**Crystals that contain nickel: calculated volume per atom and density**

The table below lists the volume per atom and density of 9 crystals that contain nickel. All values were calculated with rigid-ion Morse in LAMMPS 22 Jul 2025. Calculations of this kind did not establish whether all of these crystals could be made, and some of them existed only on paper.

```json
[
  {"crystal": "Mg2ZnNiO4 (Pm)", "volume per atom (Å³)": 11.90, "density (g/cm³)": 4.130},
  {"crystal": "Zn5NiO6 (P3m1)", "volume per atom (Å³)": 11.66, "density (g/cm³)": 5.714},
  {"crystal": "ZrTiCoNiO6 (R3)", "volume per atom (Å³)": 11.15, "density (g/cm³)": 5.252},
  {"crystal": "Mg3NiSi2O8 (Pmc2_1)", "volume per atom (Å³)": 10.50, "density (g/cm³)": 3.566},
  {"crystal": "MgNiO2 (P-3m1)", "volume per atom (Å³)": 9.36, "density (g/cm³)": 5.102},
  {"crystal": "MgNiO2 (P4/mmm)", "volume per atom (Å³)": 9.36, "density (g/cm³)": 5.103},
  {"crystal": "NiO (rock salt)", "volume per atom (Å³)": 9.19, "density (g/cm³)": 6.746},
  {"crystal": "Zn2Ni3O5 (R-3m)", "volume per atom (Å³)": 9.14, "density (g/cm³)": 7.030},
  {"crystal": "NiO (CsCl type)", "volume per atom (Å³)": 8.61, "density (g/cm³)": 7.205}
]
```

The density ranged from 3.566 g/cm³ for Mg3NiSi2O8 to 7.205 g/cm³ for NiO (CsCl type). Crystals with a larger volume per atom generally had a lower density. A comparison of Zn5NiO6 and MgNiO2 (P-3m1) gave a contrary result: Zn5NiO6 had a larger volume per atom (11.66 Å³, against 9.36 Å³ for MgNiO2 (P-3m1)), but its density was higher (5.714 g/cm³, against 5.102 g/cm³). The higher density of Zn5NiO6 despite its larger volume per atom followed from its heavier atoms: the mean atomic mass was 40 u for Zn5NiO6 and 29 u for MgNiO2 (P-3m1). A mean density of 4.475 g/cm³ was found for the 4 crystals that contain magnesium, and one of 6.389 g/cm³ for the rest.